The table lists the formation energy, density and mean nearest-neighbour distance of 9 crystals that contain platinum, calculated with LAK in VASP 6.6.1. The mean atomic mass is not a calculated result but follows from the formula.

```
crystal                formation energy (eV/atom)  mean atomic mass (u)  density (g/cm³)  mean nearest-neighbour distance (Å)
CuPt (R-3m)                               -0.2204                 129.3             15.0                               2.6914
Cu5Pt3 (R-3m)                             -0.1881                 112.9             13.5                               2.6657
AlPt (CsCl type)                          -0.9456                 111.0             12.6                               2.6688
Cu3Pt (Cu3Au type)                        -0.1951                  96.4             12.2                               2.6507
TiPt3Si4 (Pm)                             -0.5464                  93.2              9.9                               2.4513
TiPtGe2 (Pmn2_1)                          -0.4403                  97.1              9.4                               2.6003
TiPtSi (half-Heusler)                     -1.0103                  90.3              8.7                               2.5564
CsPt2Te3 (R-3m)                           -0.7802                 151.0              7.1                               2.8340
Rb2PtI6 (Fm-3m)                           -1.1186                 125.3              5.0                               3.0191
```

Crystals with a higher formation energy mostly have a higher density as well. Compare TiPtGe2 and AlPt: the formation energy is -0.4403 eV/atom for TiPtGe2 and -0.9456 eV/atom for AlPt, while the density is 9.4 g/cm³ and 12.6 g/cm³. So the crystal with the higher formation energy here has the lower density. The mean density is 13.6 g/cm³ for the 3 crystals that contain copper and 8.8 g/cm³ for the others. The highest density in the table belongs to CuPt, at 15.0 g/cm³, and the lowest to Rb2PtI6, at 5.0 g/cm³.